### Sheets that contain phosphorus: calculated layer spacing, energy above the bulk and mean nearest-neighbour distance

This table collects our PET-OMat-S+D3(BJ) results for the layer spacing, energy above the bulk and mean nearest-neighbour distance of 11 sheets that contain phosphorus. We run all calculations in UPET.

```
crystal        form  layer spacing (Å)  energy above the bulk (J/m²)  mean nearest-neighbour distance (Å)
SiGe5P6    2 layers             6.2491                           0.4                               2.3308
GaAsP2     2 layers             5.9562                           0.9                               2.3417
MgPSe3     3 layers             6.6452                           0.3                               2.3124
ZnPS3      2 layers             6.4426                           0.3                               2.1358
ZrPI       3 layers             6.3101                           0.5                               2.6972
AgBiP2Se6  3 layers             6.5460                           0.4                               2.3359
AsPS3      4 layers             4.7633                           0.4                               2.1658
SnP2S6     2 layers             6.4556                           0.3                               2.0930
TiPBr      5 layers             5.9245                           0.5                               2.4878
CdPSe3     2 layers             6.6575                           0.3                               2.3274
Si2AsP     2 layers             6.7626                           0.3                               2.3000
```

Crystals with a larger mean nearest-neighbour distance mostly have a higher energy above the bulk as well. CdPSe3 and AsPS3 go against this tendency: CdPSe3 has the larger mean nearest-neighbour distance (2.3274 Å against 2.1658 Å), yet its energy above the bulk is lower, 0.3 J/m² against 0.4 J/m².